## Maximum atomic spin moment and maximum gap near the Fermi level across a set of point defects in crystals that contain nitrogen

Using PBE+D3(BJ) in VASP, maximum atomic spin moment and maximum gap near the Fermi level were calculated for 11 point defects in crystals that contain nitrogen, and the table gives the results. All structures come from an earlier relaxation with PBEsol, a different method.

```
crystal   crystal structure                            defect  max. spin moment of an atom (μB)  max. gap near the Fermi level (eV)
Si3N4                 I-43d        Al-doped, cell of 56 atoms                               0.1                                 4.0
SiGeN2O                  Cm                          16.7% Al                               0.2                                 3.2
Si2GeN4               I-42d         B-doped, cell of 28 atoms                               0.1                                 3.2
AlB2N3                I-4m2        Cd-doped, cell of 30 atoms                               0.1                                 2.9
AlN                wurtzite       N vacancy, cell of 35 atoms                               0.0                                 2.7
CaGeN2                I-42d        Sb-doped, cell of 32 atoms                               0.1                                 1.8
LiCSN                P6_3mc                             25% O                               0.3                                 1.5
Si3Ge3N8                P-6         C-doped, cell of 28 atoms                               0.4                                 1.4
GaAlN2               Pmc2_1  H interstitial, cell of 33 atoms                               0.3                                 1.2
SiGe5N8                 I-4         C-doped, cell of 28 atoms                               0.4                                 1.0
Ge3N4                  P31c  N interstitial, cell of 29 atoms                               0.3                                 0.7
```

At the top of the range, Al-doped Si3N4 reaches a maximum gap near the Fermi level of 4.0 eV. At the bottom stands the N interstitial in Ge3N4 with 0.7 eV. On the whole, the crystals with a larger maximum gap near the Fermi level are those with a smaller maximum atomic spin moment, with some exceptions. Against the trend, the maximum atomic spin moment of Al-doped Si3N4 (0.1 μB) is larger than that of the N vacancy in AlN (0.0 μB), even though the maximum gap near the Fermi level of Al-doped Si3N4 is larger, 4.0 eV against 2.7 eV.